Calculated values only: volume per atom and minimum direct gap of 17 crystals of three elements, obtained with SIESTA at the PBE+D3(BJ) level.

| crystal | structure | volume per atom (Å³) | minimum direct gap (eV) |
|---|---|---|---|
| CdSnO3 | Pnma | 12.59 | 0.61 |
| ZnSnN2 | R-3m | 11.45 | 0.64 |
| ZnSiN2 | R3m | 10.55 | 0.74 |
| GaCuCl4 | C2/m | 21.30 | 0.80 |
| Ag2CO3 | P6_3/mmc | 13.67 | 0.91 |
| Ag2BrCl | R-3m | 22.58 | 0.99 |
| CaCd2P2 | P-3m1 | 21.77 | 1.06 |
| Mg3HgO4 | Cmmm | 10.88 | 1.22 |
| AlAgTe2 | I-42d | 30.56 | 1.35 |
| MgZn3Te4 | Pmm2 | 30.33 | 1.52 |
| MgSnO2 | P4mm | 17.07 | 1.75 |
| Zn2SeS | P-4m2 | 20.96 | 1.82 |
| MgGeN2 | R-3m | 9.69 | 2.57 |
| Mg3Zn2O5 | Immm | 9.59 | 3.04 |
| CaSiO3 | R-3c | 13.71 | 3.76 |
| KLaF4 | P-6m2 | 13.85 | 4.44 |
| K3BrCl2 | P-6m2 | 32.43 | 4.54 |

Of all entries, K3BrCl2 has the largest volume per atom (32.43 Å³) and Mg3Zn2O5 the smallest (9.59 Å³). The minimum direct gap and the volume per atom do not follow each other in any clear way here. Splitting the table, the 3 crystals that contain chlorine give a mean volume per atom of 25.44 Å³, and the remaining ones 16.19 Å³.